Xenon interstitials: gap between filled and empty levels and defect formation energy

For this exercise we computed the gap between filled and empty levels and defect formation energy of 11 xenon interstitials with PBEsol, using VASP, and collected the results in the following table.

```
crystal     crystal structure                                                                    defect  gap between filled and empty levels (eV)  defect formation energy (eV)
HfTi3O8                  C222                                         Xe interstitial, cell of 37 atoms                                       2.4                          7.36
Si5Ge3                     Pm                                         Xe interstitial, cell of 33 atoms                                       0.0                          6.11
LiCl                     Immm  Xe interstitial, −2% biaxial strain in the (110) plane, cell of 33 atoms                                       4.9                          5.71
NaYbS2                   R-3m                                         Xe interstitial, cell of 29 atoms                                       1.9                          5.38
Zn2Cd2SeS3               P3m1                                         Xe interstitial, cell of 33 atoms                                       0.1                          5.04
NaCuSe                 P4/nmm                                         Xe interstitial, cell of 25 atoms                                       0.0                          4.96
Zn2BeCd3S6               P3m1                                         Xe interstitial, cell of 37 atoms                                       1.0                          4.40
CdO                  wurtzite                                         Xe interstitial, cell of 37 atoms                                       0.0                          3.82
Si3Sn3N8                   Pm                                         Xe interstitial, cell of 29 atoms                                       1.3                          3.45
HfWO5                    C2/m                                         Xe interstitial, cell of 29 atoms                                       1.5                          2.94
Na4Br3Cl               P4/mmm  Xe interstitial, +1% biaxial strain in the (001) plane, cell of 33 atoms                                       3.6                          2.48
```

A plot of the defect formation energy against the gap between filled and empty levels would show the points scattered without a clear trend. All defects here are neutral, and their energies refer to atoms exchanged with the pure elements.